Band gaps computed for crystals of space group R3

Calculations with LDA (VWN) in FLEUR yielded the band gaps of 15 crystals of space group R3, which are listed below. All structures used here were relaxed beforehand with PBEsol. Only the mean atomic mass is taken directly from the formula rather than from the calculations.

```
crystal    band gap (eV)  mean atomic mass (u)
TiRu2BiO6           0.00                    55
InAu4Bi             0.00                   185
CoNi3Si4            0.00                    43
Ni4Si3Ge            0.00                    49
TiAl3O6             0.00                    22
Co4Si3Ge            0.00                    49
ZnCd5Se6            0.45                    92
ZnCd5Te6            0.58                   116
LaFeBi2O6           0.89                    71
LaFeSb2O6           1.01                    53
AlIn3O6             1.71                    47
Na2HfMoO6           1.81                    42
Na2TiMoO6           1.95                    29
Hf2ZnCdO6           3.29                    63
LaYScAlO6           4.47                    40
```

Within this set, the band gap does not vary in any consistent way with the mean atomic mass. Averaged over the 9 crystals that contain oxygen, the band gap is 1.68 eV, and over the others 0.17 eV.